## Crystals of space group R-3m and their calculated density and volume per atom

The density and volume per atom of 20 crystals of space group R-3m, calculated at the r2SCAN level with VASP 6.6.1, are listed in the table. The mean atomic mass column is determined by the formula of each crystal, not by the calculations.

| crystal | density (g/cm³) | mean atomic mass (u) | volume per atom (Å³) |
|---|---|---|---|
| BaCdF4 | 5.5 | 54 | 16.47 |
| HfNbSi2 | 7.6 | 82 | 17.91 |
| MgCdSe2 | 5.6 | 74 | 21.79 |
| MgZrN2 | 5.2 | 36 | 11.44 |
| Cd6Sb3As | 6.3 | 111 | 29.58 |
| Al2TeS | 4.2 | 53 | 20.93 |
| YFe3 | 6.8 | 64 | 15.74 |
| ScAuSe2 | 6.3 | 100 | 26.19 |
| Hf8C5 | 12.5 | 114 | 15.17 |
| SnP3 | 4.1 | 53 | 21.24 |
| Ga | 5.3 | 70 | 21.71 |
| TiSn3Te8 | 6.0 | 119 | 32.72 |
| Ca3MgC4N8 | 2.3 | 19 | 13.53 |
| NiMoGe4 | 7.5 | 74 | 16.39 |
| NbGaO2 | 6.4 | 49 | 12.58 |
| ScInS2 | 4.1 | 56 | 22.72 |
| SnBi | 9.2 | 164 | 29.57 |
| ZrTa3C4 | 12.2 | 85 | 11.57 |
| In4AsP3 | 6.1 | 78 | 21.31 |
| Ru2N | 10.8 | 72 | 11.03 |

Among the crystals listed, Hf8C5 exhibits the highest density, at 12.5 g/cm³, while Ca3MgC4N8 exhibits the lowest, at 2.3 g/cm³. In most cases, the density is higher where the mean atomic mass is higher. One counterexample is found in TiSn3Te8, whose mean atomic mass is higher than that of Ru2N (119 u against 72 u) while its density is lower (6.0 g/cm³ against 10.8 g/cm³). TiSn3Te8 is found to be less dense than Ru2N, although its atoms are heavier. This is explained by the larger volume per atom of TiSn3Te8, 32.72 Å³ against 11.03 Å³. Ga and NbGaO2 do not follow the tendency either. With 70 u against 49 u, the mean atomic mass of Ga is higher, but its density is lower (5.3 g/cm³ against 6.4 g/cm³). Although the atoms of Ga are heavier than those of NbGaO2, a lower density is obtained for Ga, because they take up more room (21.71 Å³ against 12.58 Å³ per atom).